### Computed densities across crystals that contain sulfur

Calculations with BLYP+D4 in GPAW provided the densities of 6 crystals that contain sulfur, which are summarized in the table below. Only the mean atomic mass is not a calculated quantity here. It is fixed by the formula.

```
crystal            density (g/cm³)  mean atomic mass (u)
MnS (rock salt)              4.715                    43
MoS2 (P-3m1)                 5.121                    53
SnS2 (CdI2 type)             4.526                    61
CdS (zinc blende)            4.722                    72
HfS2 (CdI2 type)             6.035                    81
TaS2 (P6_3/mmc)              7.069                    82
```

Among these crystals, TaS2 has the highest density (7.069 g/cm³), while SnS2 has the lowest (4.526 g/cm³). The density and the mean atomic mass tend to rise together: a higher density usually comes with a higher mean atomic mass. Not every pair follows the rule. For MnS the density is 4.715 g/cm³ and for SnS2 it is 4.526 g/cm³, yet the mean atomic mass of MnS (43 u) is lower than that of SnS2 (61 u). Since density equals mean atomic mass over volume per atom, SnS2 can be less dense than MnS despite its heavier atoms. This is the case here, because each atom of SnS2 occupies 22.4 Å³ against 15.3 Å³ for MnS. The density is almost equal for MnS (4.715 g/cm³) and CdS (4.722 g/cm³), whereas the mean atomic mass is 43 u for the former and 72 u for the latter.